Crystals of space group P6/mmm that contain silicon: calculated lattice parameter a and formation energy

This table holds calculated values, not measured ones: the lattice parameter a and formation energy of 8 crystals of space group P6/mmm that contain silicon, obtained with PET-OMat-S in UPET.

| crystal | a (Å) | formation energy (eV/atom) |
|---|---|---|
| Si2Sn | 4.158 | 0.41 |
| WSi2 | 4.330 | 0.39 |
| FeSi | 4.825 | -0.31 |
| BaTiIr6Si4 | 5.648 | -0.51 |
| TiCo6Si6 | 4.858 | -0.57 |
| MgZrIr6Si4 | 5.494 | -0.57 |
| YRu3Si2 | 5.534 | -0.64 |
| BaScIr6Si4 | 5.675 | -0.67 |

The largest lattice parameter a in the table belongs to BaScIr6Si4, at 5.675 Å, and the smallest to Si2Sn, at 4.158 Å. A higher formation energy usually goes with a smaller lattice parameter a here. Compare BaTiIr6Si4 with TiCo6Si6. Although BaTiIr6Si4 has the higher formation energy, -0.51 eV/atom against -0.57 eV/atom, its lattice parameter a of 5.648 Å is larger than that of TiCo6Si6, 4.858 Å. The mean lattice parameter a is 5.606 Å for the 3 crystals that contain iridium and 4.741 Å for all other crystals here.